### A table of electron affinity and minimum direct gap for films with (001) faces

The table below collects the electron affinity and minimum direct gap of 18 films with (001) faces, all of them calculated with PBE in VASP 6.6.1.

```
crystal,crystal structure,film,electron affinity (eV),minimum direct gap (eV)
SnO2(001),–,"8 Å, Sn at the surface",5.97,0.455
TiWO4(001),P2_1/c,9.9 Å,4.70,0.511
CdSe2(001),Pa-3,10.1 Å,4.33,0.895
ZnSb(001),Pbca,12.3 Å,4.21,0.591
CsI3(001),Pnma,5.2 Å,4.00,2.138
Zr3HfO8(001),Immm,6.9 Å,3.63,3.733
NaBiSe2(001),Fd-3m,9.1 Å,3.56,1.557
MgSiO3(001),C2/m,16.7 Å,3.37,2.662
ZrTiO4(001),P2/c,5.2 Å,3.24,2.999
Mg2ZnO3(001),–,"9 Å, Mg at the surface",3.07,1.302
HfSiO4(001),I4_1/a,10.5 Å,2.88,4.670
NaSb(001),P2_1/c,16.7 Å,2.78,0.773
HfO2(001),–,"13 Å, O at the surface",2.35,3.676
LuScO3(001),C2/m,17.6 Å,2.30,3.927
NaMgAs(001),P4/nmm,21.6 Å,2.02,0.981
MgF2(001),rutile,9.3 Å,1.94,6.039
CsCl(001),rock salt,7.1 Å,1.14,4.610
RbF(001),rock salt,14.4 Å,0.81,4.866
```

- Comparing the minimum direct gap with the electron affinity, one finds that a larger minimum direct gap goes with a smaller electron affinity in most of the table.
- A departure from this tendency is seen for Zr3HfO8(001) and NaMgAs(001). Of the two, Zr3HfO8(001) has the larger minimum direct gap, 3.733 eV compared with 0.981 eV, whereas its electron affinity, 3.63 eV, is larger than the 2.02 eV of NaMgAs(001).
- The tendency is broken as well by CsI3(001) and NaSb(001). Of the two, CsI3(001) has the larger minimum direct gap (2.138 eV against 0.773 eV), whereas its electron affinity is larger: 4.00 eV for CsI3(001) and 2.78 eV for NaSb(001).
- Of the crystals listed, SnO2(001) has the largest electron affinity, 5.97 eV, and RbF(001) the smallest, at 0.81 eV.